### Calculated bulk modulus and minimum direct gap of crystals that contain fluorine

The following table holds the bulk modulus and minimum direct gap of 9 crystals that contain fluorine. All values come from calculations with PBE in VASP 6.6.1.

| crystal | structure | bulk modulus (GPa) | minimum direct gap (eV) |
|---|---|---|---|
| Cs2SiF6 | Fm-3m | 16.32 | 6.897 |
| CsRbSiF6 | F-43m | 17.19 | 6.883 |
| Rb2SiF6 | Fm-3m | 18.19 | 6.985 |
| K2SiF6 | Fm-3m | 20.11 | 7.198 |
| Ag2SiF6 | Fm-3m | 33.32 | 2.679 |
| Li2AgF3 | P6_3/mcm | 57.14 | 1.980 |
| KZnF3 | cubic perovskite | 70.99 | 5.161 |
| CoF2 | P4_2/mnm | 103.71 | 0.634 |
| NiF2 | P4_2/mnm | 110.59 | 1.382 |

The bulk modulus and the minimum direct gap tend to run in opposite directions: where the bulk modulus is higher, the minimum direct gap is usually smaller. A case that does not fit is the comparison of K2SiF6 (bulk modulus 20.11 GPa, minimum direct gap 7.198 eV) with Cs2SiF6 (bulk modulus 16.32 GPa, minimum direct gap 6.897 eV), where the higher bulk modulus is accompanied by a larger minimum direct gap. Along the series K2SiF6 20.11 GPa, Rb2SiF6 18.19 GPa, Cs2SiF6 16.32 GPa, where only one element moves down its group, the bulk modulus falls at each step. The mean bulk modulus is 21.03 GPa among the 5 crystals that contain silicon and 85.61 GPa among the others. NiF2 gives the highest bulk modulus, 110.59 GPa. At the other end, Cs2SiF6 gives 16.32 GPa.